# Calculated Fermi velocity and density of states near the Fermi level for crystals of space group Fmmm

The table below gives the Fermi velocity and density of states near the Fermi level of 7 crystals of space group Fmmm, calculated with PBE in FLEUR. The mean atomic mass is not a calculated result but follows directly from the chemical formula.

| crystal | mean Fermi velocity (×10⁵ m/s) | mean atomic mass (u) | DOS within 0.2 eV of the Fermi level (states/eV per atom) |
|---|---|---|---|
| Cd2Bi | 9.583 | 144.6 | 0.5 |
| NbW2 | 7.890 | 153.5 | 0.5 |
| TaW2 | 7.472 | 182.9 | 0.5 |
| W2Mo | 7.214 | 154.5 | 0.5 |
| FeMo2 | 5.233 | 82.6 | 0.7 |
| TiMo2 | 4.495 | 79.9 | 1.1 |
| TiW2 | 4.467 | 138.5 | 1.0 |

At 9.583 ×10⁵ m/s, the Fermi velocity of Cd2Bi exceeds that of every other entry, and at 4.467 ×10⁵ m/s, the Fermi velocity of TiW2 is below all the rest. As a rule, though not without exceptions, the crystals with a higher Fermi velocity are those with a lower density of states near the Fermi level.

An exception is TiMo2 compared with TiW2: although the Fermi velocity of TiMo2 is higher (4.495 ×10⁵ m/s against 4.467 ×10⁵ m/s), its density of states near the Fermi level is higher (1.1 states/eV per atom against 1.0 states/eV per atom). Averaged over the 3 crystals that contain molybdenum, the Fermi velocity is 5.647 ×10⁵ m/s. For the remaining crystals the average is 7.353 ×10⁵ m/s.